The change in volume per atom and distance to the site's neighbours shown here for 9 point defects in crystals that contain selenium come from GFN1-xTB calculations run in tblite.

<table>
<tr><th>crystal</th><th>crystal structure</th><th>defect</th><th>change in volume (%)</th><th>mean distance to neighbours (Å)</th></tr>
<tr><td>W4Se7S</td><td>Pm</td><td>14.3% Bi</td><td>2.23</td><td>2.89</td></tr>
<tr><td>ZrSe2</td><td>Pca2_1</td><td>Y-doped, cell of 24 atoms</td><td>0.57</td><td>2.84</td></tr>
<tr><td>Mo4Se3S5</td><td>Pm</td><td>10% Cl</td><td>1.84</td><td>2.83</td></tr>
<tr><td>WMoSe4</td><td>P-6m2</td><td>Bi-doped, +2.4% biaxial strain in the (0001) plane, cell of 24 atoms</td><td>-1.08</td><td>2.65</td></tr>
<tr><td>MoSeS</td><td>R3m</td><td>6.25% Cl, −3% biaxial strain in the (0001) plane</td><td>0.73</td><td>2.61</td></tr>
<tr><td>WSeS</td><td>P-3m1</td><td>25% P</td><td>-2.98</td><td>2.48</td></tr>
<tr><td>WMoSeS3</td><td>P3m1</td><td>4.17% P</td><td>-0.56</td><td>2.45</td></tr>
<tr><td>BeSe</td><td>zinc blende</td><td>S-doped, cell of 54 atoms</td><td>-0.59</td><td>2.15</td></tr>
<tr><td>WMo3Se2S6</td><td>P3m1</td><td>16.7% N</td><td>-1.11</td><td>1.98</td></tr>
</table>

With 2.89 Å, W4Se7S with 14.3% Bi has the largest distance to the site's neighbours listed, while WMo3Se2S6 with 16.7% N has the smallest at 1.98 Å. As a rule, a larger change in volume per atom goes with a larger distance to the site's neighbours in this table, though not in every case. Compared with Bi-doped WMoSe4, WMoSeS3 with 4.17% P has the larger change in volume per atom (-0.56 % against -1.08 %), yet its distance to the site's neighbours, at 2.45 Å against 2.65 Å, is smaller.